The table lists minimum direct gap, ionisation energy and electron affinity for 12 films with (010) faces, calculated with PBEsol in GPAW.

```
crystal           crystal structure                    film  minimum direct gap (eV)  ionisation energy (eV)  electron affinity (eV)
PtI2(010)                    P2_1/c                   8.5 Å                      0.7                   5.537                   4.934
Zn2Cd2TeSe3(010)                 Cm                   4.2 Å                      2.4                   5.840                   3.447
Zn2NCl(010)                  Pna2_1                  10.9 Å                      2.3                   6.303                   4.167
SiGe(010)                        Cm         3.9 Å, H-capped                      2.0                   4.973                   3.018
ZrHf2O6(010)                      –  8 Å, Zr at the surface                      2.0                   3.561                   1.517
Ag2Se(010)                     Cmcm                   3.9 Å                      2.0                   5.159                   3.822
In3Sb2As(010)                  Imm2                  13.5 Å                      0.3                   4.599                   4.271
HfTiO4(010)                  P2_1/m                   7.7 Å                      3.9                   7.465                   3.606
NaHO(010)                    P2_1/m                   5.1 Å                      2.5                   4.229                   1.703
ZnCd2Te3(010)                  Imm2                  20.2 Å                      1.1                   5.149                   4.041
PbO2(010)                         –  15 Å, O at the surface                      0.2                   7.143                   6.997
LaY2ScO6(010)                     –  8 Å, Sc at the surface                      3.0                   4.907                   2.057
```

The minimum direct gap of HfTiO4(010), 3.9 eV, is the largest in the table. That of PbO2(010), 0.2 eV, is the smallest. As a tendency, electron affinity is smaller in crystals whose minimum direct gap is larger. The tendency does not hold for HfTiO4(010) and ZrHf2O6(010). Although the minimum direct gap of HfTiO4(010) (3.9 eV) is larger than that of ZrHf2O6(010) (2.0 eV), its electron affinity (3.606 eV) is larger than that of ZrHf2O6(010) (1.517 eV).